Point defects in crystals that contain zinc: maximum gap near the Fermi level and maximum atomic spin moment

We consider here 6 point defects in crystals that contain zinc, whose maximum gap near the Fermi level and maximum atomic spin moment were computed with PBEsol in FLEUR and are listed in the table that follows.

| crystal | crystal structure | defect | max. gap near the Fermi level (eV) | max. spin moment of an atom (μB) |
|---|---|---|---|---|
| ZnIn4CdO8 | F-43m | 12.5% N | 0.3 | 0.446 |
| Zn2SeS | P-4m2 | 25% Mn | 0.9 | 4.114 |
| MgZn2O3 | Cmc2_1 | 16.7% N | 1.2 | 0.375 |
| Sc2ZnSnO6 | R3 | 16.7% N | 1.9 | 0.534 |
| Mg2ZnO3 | P-3m1 | Zn vacancy, cell of 23 atoms | 3.4 | 0.208 |
| Mg7ZnO8 | P2/m | 14.3% Li | 4.0 | 0.178 |

In most cases, the crystal with the larger maximum atomic spin moment of a given pair is the one with the smaller maximum gap near the Fermi level. Compare Zn2SeS with 25% Mn with ZnIn4CdO8 with 12.5% N: the maximum atomic spin moment is larger for Zn2SeS with 25% Mn (4.114 μB, against 0.446 μB), whereas the maximum gap near the Fermi level is larger (0.9 eV, against 0.3 eV). The maximum atomic spin moment is largest for Zn2SeS with 25% Mn, with 4.114 μB, and smallest for Mg7ZnO8 with 14.3% Li, with 0.178 μB.